### Table of calculated gap between filled and empty levels and maximum atomic spin moment for point defects in crystals that contain bromine

The table lists the calculated gap between filled and empty levels and maximum atomic spin moment of 6 point defects in crystals that contain bromine. All values were obtained with LDA in SIESTA. The geometries were not relaxed in these calculations but had been optimized earlier with PBE.

| crystal | crystal structure | defect | gap between filled and empty levels (eV) | max. spin moment of an atom (μB) |
|---|---|---|---|---|
| CsCu2Br3 | Cmcm | Cs vacancy, cell of 23 atoms | 0.000 | 0.081 |
| As4P3Br3 | – | P vacancy (site 2 of 3), sheet, cell of 29 atoms | 0.052 | 0.237 |
| Bi4BrCl3O4 | Amm2 | Bi interstitial, cell of 25 atoms | 0.000 | 0.501 |
| Cs2Au2Br3Cl3 | Fmm2 | Te-doped, cell of 30 atoms | 0.073 | 0.511 |
| CaMgAsBr | Pmm2 | Mg vacancy, cell of 31 atoms | 0.040 | 0.695 |
| CsK3Br4 | Im-3m | S-doped, cell of 32 atoms | 0.000 | 0.840 |

No clear relation between the maximum atomic spin moment and the gap between filled and empty levels is apparent in this table. The Bi interstitial in Bi4BrCl3O4 and Te-doped Cs2Au2Br3Cl3 have nearly the same maximum atomic spin moment (0.501 μB and 0.511 μB), but their gaps between filled and empty levels differ clearly (0.000 eV and 0.073 eV).